**Computed distance to the site's neighbours and change in volume per atom across point defects in crystals that contain lithium**

The values below are distance to the site's neighbours and change in volume per atom of 14 point defects in crystals that contain lithium, computed with PET-OMat-S+D3(BJ) as implemented in UPET.

```
crystal       crystal structure                      defect  mean distance to neighbours (Å)  change in volume (%)
LiCSN                    P6_3mc                       25% O                            1.214                  -2.9
CsLiTeO4                    I-4  Mo-doped, cell of 28 atoms                            1.774                  -0.2
LiTa2AgO6                    R3  Sn-doped, cell of 40 atoms                            2.069                   0.2
Li3CrO4                  Pmn2_1                     6.25% F                            1.929                   0.4
LiHS                     Pmc2_1   P-doped, cell of 24 atoms                            1.432                   0.7
Li2PNO2                  Cmc2_1                       25% C                            1.716                   2.0
NaLiSi2Ge2N6                 Cm                     16.7% C                            1.863                   2.6
Li5PS4Cl2                  Amm2                    6.25% Bi                            2.582                   2.7
LiHF2                      R-3m  Cd-doped, cell of 64 atoms                            2.236                   2.8
LiGaS2                      R3m                    7.14% Br                            2.695                   2.8
Li7TaO6                      R3  Na-doped, cell of 28 atoms                            2.181                   3.6
Li2TaPO6                     R3   W-doped, cell of 40 atoms                            1.946                   4.5
LiTaO3                      R3c  Pb-doped, cell of 40 atoms                            2.508                   5.7
Li2O                       Pnma  As-doped, cell of 48 atoms                            2.321                   8.8
```

The distance to the site's neighbours ranges from 1.214 Å for LiCSN with 25% O to 2.695 Å for LiGaS2 with 7.14% Br. The distance to the site's neighbours generally follows the change in volume per atom: a larger change in volume per atom mostly comes with a larger distance to the site's neighbours. The tendency does not hold for W-doped Li2TaPO6 and Li5PS4Cl2 with 6.25% Bi. With 4.5 % against 2.7 %, W-doped Li2TaPO6 leads in change in volume per atom, while its distance to the site's neighbours of 1.946 Å is smaller than the 2.582 Å of Li5PS4Cl2 with 6.25% Bi. Averaged over the 3 crystals that contain nitrogen, the distance to the site's neighbours is 1.598 Å, compared with 2.152 Å for the rest.